Crystals of space group F-43m compared by transverse speed of sound and maximum zone-centre phonon frequency without LO shift

Below are transverse speed of sound and maximum zone-centre phonon frequency without LO shift of 11 crystals of space group F-43m. None of the values is measured. They were computed in LAMMPS 22 Jul 2025 with EAM.

| crystal | transverse speed of sound (km/s) | max. phonon at Γ, no LO shift (cm⁻¹) |
|---|---|---|
| TiCu4W | 2.6 | 386 |
| TiCoPtMo | 1.9 | 254 |
| TiAlPt4 | 1.6 | 211 |
| TiPt4Mo | 1.9 | 219 |
| ZrPd5 | 2.1 | 307 |
| TiCu4Pt | 2.5 | 408 |
| TiNiWMo | 2.7 | 272 |
| ZrAg5 | 2.0 | 279 |
| AlNiWMo | 2.1 | 280 |
| TiCu4Ag | 2.4 | 357 |
| TiTaAlMo | 2.2 | 269 |

At the top of the maximum zone-centre phonon frequency without LO shift range is TiCu4Pt, with 408 cm⁻¹. At the bottom is TiAlPt4, with 211 cm⁻¹. The transverse speed of sound and the maximum zone-centre phonon frequency without LO shift tend to rise together. Crystals with a higher transverse speed of sound mostly have a higher maximum zone-centre phonon frequency without LO shift. TiNiWMo goes against this trend. Its transverse speed of sound is higher than that of ZrPd5, 2.7 km/s against 2.1 km/s. Yet its maximum zone-centre phonon frequency without LO shift is lower, 272 cm⁻¹ against 307 cm⁻¹. Another departure involves TiTaAlMo and ZrAg5. With 2.2 km/s, TiTaAlMo exceeds the 2.0 km/s of ZrAg5 in transverse speed of sound. The maximum zone-centre phonon frequency without LO shift of TiTaAlMo still does not follow. At 269 cm⁻¹, it is lower than the 279 cm⁻¹ of ZrAg5. Mean maximum zone-centre phonon frequency without LO shift: 384 cm⁻¹ for the 3 crystals that contain copper, 261 cm⁻¹ for all others.